Calculations with PET-OMAD-S in UPET gave the Poisson's ratio, elastic constant C13 and elastic constant C33 of 8 crystals of space group I-42m that contain tellurium. The table shows the results. The mean atomic mass is not a calculated result. It follows from the formula.

| crystal | mean atomic mass (u) | Poisson's ratio | C13 (GPa) | C33 (GPa) |
|---|---|---|---|---|
| CaCu2SiTe4 | 88.2 | 0.430 | 38.9 | 42.4 |
| TiCu2HgTe4 | 110.7 | 0.424 | 49.9 | 64.9 |
| NbCu3Te4 | 99.2 | 0.416 | 56.0 | 71.8 |
| Na2CdSnTe4 | 98.4 | 0.330 | 12.9 | 51.5 |
| Zn4TeSeS2 | 66.5 | 0.302 | 50.4 | 87.9 |
| K2HgSnTe4 | 113.5 | 0.300 | 6.2 | 44.1 |
| Rb2HgSnTe4 | 125.1 | 0.272 | 8.2 | 38.2 |
| Cs2HgSnTe4 | 136.9 | 0.268 | 6.5 | 39.8 |

CaCu2SiTe4 has the highest Poisson's ratio in the table, 0.430. Cs2HgSnTe4 has the lowest, 0.268. The Poisson's ratio and the mean atomic mass tend to move in opposite directions. A higher Poisson's ratio usually goes with a lower mean atomic mass. TiCu2HgTe4 and Zn4TeSeS2 go against this trend. TiCu2HgTe4 has the higher Poisson's ratio of the two, 0.424 against 0.302. Yet its mean atomic mass is higher: 110.7 u against 66.5 u. Along K2HgSnTe4 0.300, Rb2HgSnTe4 0.272, Cs2HgSnTe4 0.268, only one element is replaced, each time by the next one down its group. Each step lowers the Poisson's ratio.